**Calculated values of volume per atom, elastic constant C11 and elastic constant C12 across crystals of two elements**

For 10 crystals of two elements, we report the volume per atom, elastic constant C11 and elastic constant C12 as obtained from calculations with PET-MAD-S 1.6, run in UPET.

| crystal | structure | volume per atom (Å³) | C11 (GPa) | C12 (GPa) |
|---|---|---|---|---|
| Ti4Al3 | P6_3/m | 16.4 | 177.74 | 61.7 |
| NbP | WC type | 16.0 | 262.75 | 96.0 |
| TaSi | I4_1md | 16.9 | 264.65 | 164.8 |
| LaBi3 | Cu3Au type | 31.0 | 54.29 | 60.9 |
| GePb3 | P-4m2 | 36.6 | 57.76 | 23.8 |
| CaPd2 | cubic Laves | 19.0 | 130.49 | 85.3 |
| Zn2Si | antifluorite | 16.9 | 97.34 | 60.8 |
| W2Mo5 | R-3m | 15.9 | 328.12 | 125.6 |
| TiAl5 | P-3m1 | 16.2 | 121.29 | 67.2 |
| TaRu3 | Cu3Au type | 14.6 | 280.53 | 215.4 |

Of all entries, GePb3 has the largest volume per atom, at 36.6 Å³, while TaRu3 has the smallest volume per atom, at 14.6 Å³. Looking at the elastic constant C11 and the volume per atom side by side, one tends to fall as the other rises: a higher elastic constant C11 mostly comes with a smaller volume per atom. An example that runs the other way is TaSi, whose elastic constant C11 of 264.65 GPa is higher than the 121.29 GPa of TiAl5, while its volume per atom, 16.9 Å³, is larger than the 16.2 Å³ found for TiAl5.